**Elastic constant C33 and Poisson's ratio computed for a set of crystals of space group R3m**

This table collects calculated elastic constant C33 and Poisson's ratio for 20 crystals of space group R3m, obtained with PET-MAD-S 1.6 in UPET 0.3.1.

```
crystal      C33 (GPa)  Poisson's ratio
CdHgTeS           77.8            0.355
Cd5Te2Se2S        74.3            0.345
Tl3S3N            38.6            0.345
Ge4Te3SeS4        38.2            0.337
NbRe3Te4S4        90.3            0.321
TiTaNb2N4        369.3            0.317
TiRe3Te4S4        85.4            0.315
MgZn4SeS4        127.0            0.310
Zn4CdTe2S3       113.2            0.309
In7Sb6As          84.2            0.295
Zn5Te4S           99.1            0.284
Al2GaIn2Sb5       91.5            0.283
AlGa4As3N2       214.4            0.279
CsRbSI3Br3        22.4            0.276
Al4P3N           223.2            0.275
ZnSiN2           369.8            0.275
HfWMoC2          424.4            0.272
Al7Sb5As2        112.3            0.266
HfVCN            435.8            0.237
CaScGaN2         224.0            0.206
```

Of all entries, CdHgTeS has the highest Poisson's ratio (0.355) and CaScGaN2 the lowest Poisson's ratio (0.206). Crystals with a higher elastic constant C33 tend to have a lower Poisson's ratio. An exception appears when TiTaNb2N4 is compared with CsRbSI3Br3. With an elastic constant C33 of 369.3 GPa against 22.4 GPa, TiTaNb2N4 has the higher elastic constant C33, while its Poisson's ratio (0.317) is higher than that of CsRbSI3Br3 (0.276). The tendency likewise fails for MgZn4SeS4 and Al2GaIn2Sb5. With 127.0 GPa, MgZn4SeS4 exceeds Al2GaIn2Sb5 (91.5 GPa) in elastic constant C33, yet the Poisson's ratio of MgZn4SeS4 (0.310) is higher than that of Al2GaIn2Sb5 (0.283). A calculated result does not prove that a crystal can be made. Some of the crystals in this set exist only on paper.